### Survey of change in volume per atom and maximum gap near the Fermi level across point defects in crystals that contain tungsten

Calculations with r2SCAN+rVV10 in VASP give the change in volume per atom and maximum gap near the Fermi level of 13 point defects in crystals that contain tungsten. The table collects the results.

```
crystal    crystal structure                      defect  change in volume (%)  max. gap near the Fermi level (eV)
W4TeSe3S4                 Pm                    12.5% Cr                  -0.9                                 0.6
W4TeSe7                 P3m1   P-doped, cell of 36 atoms                  -0.6                                 0.2
WMo3Te7Se               P3m1                    4.76% Sb                  -0.5                                 0.6
WTe2                P6_3/mmc  Ge-doped, cell of 24 atoms                  -0.2                                 0.5
W2Te2SeS                P3m1  Sb-doped, cell of 24 atoms                  -0.2                                 0.6
WMoTe4                 P-6m2   I-doped, cell of 24 atoms                   0.2                                 0.6
W3MoTe8                 Imm2                    12.5% Bi                   0.4                                 0.3
WSeS                   P-6m2  Cl-doped, cell of 24 atoms                   0.6                                 0.6
WMo3Te4S4                 Pm  Ta-doped, cell of 24 atoms                   0.7                                 0.6
WTeSe                  P-6m2  Nb-doped, cell of 24 atoms                   1.2                                 0.3
WMoSe2S2               P-6m2  Sb-doped, cell of 24 atoms                   1.9                                 0.8
WSe2                P6_3/mmc                    12.5% Pt                   2.1                                 0.3
WMoTeSe3                P3m1  In-doped, cell of 24 atoms                   3.6                                 0.5
```

Among these crystals, the change in volume per atom of In-doped WMoTeSe3 is largest, namely 3.6 %. That of W4TeSe3S4 with 12.5% Cr is smallest, namely -0.9 %. Here the change in volume per atom does not follow the maximum gap near the Fermi level in any clear way.